Point defects in crystals that contain sodium: change in volume per atom and density of states near the Fermi level

Values of change in volume per atom and density of states near the Fermi level for 10 point defects in crystals that contain sodium are given below. They were computed with GPAW using PBEsol.

| crystal | crystal structure | defect | change in volume (%) | DOS within 0.4 eV of the Fermi level (states/eV per atom) |
|---|---|---|---|---|
| NaLiPd6 | C2/m | 16.7% Pt, +2% biaxial strain in the (001) plane | 0.3 | 0.981 |
| KBaNa4 | P-6m2 | 12.5% Hf | −9.3 | 0.973 |
| Na2Mn2SbAs | P4mm | 25% Cu | 8.0 | 0.618 |
| NaLiFe2As2 | P4mm | P-doped, cell of 24 atoms | −1.3 | 0.594 |
| Na5Li3 | Im-3m | Mg-doped, cell of 32 atoms | −1.6 | 0.501 |
| NaScI2N2 | P4/mbm | 25% S | −5.9 | 0.389 |
| Na4MgAu | I422 | Cd-doped, cell of 24 atoms | −0.8 | 0.381 |
| NaTl | Fd-3m | 25% In | −1.7 | 0.302 |
| NaGa4 | I4/mmm | Zr-doped, cell of 25 atoms | 0.2 | 0.276 |
| NaAlSi | P4/nmm | Zn-doped, cell of 24 atoms | 0.2 | 0.238 |

Across the listed crystals, density of states near the Fermi level and change in volume per atom vary without a clear connection. Density of states near the Fermi level ranges from 0.238 states/eV per atom for Zn-doped NaAlSi to 0.981 states/eV per atom for NaLiPd6 with 16.7% Pt. The 3 crystals that contain lithium have a mean density of states near the Fermi level of 0.692 states/eV per atom. For the others, the mean is 0.454 states/eV per atom.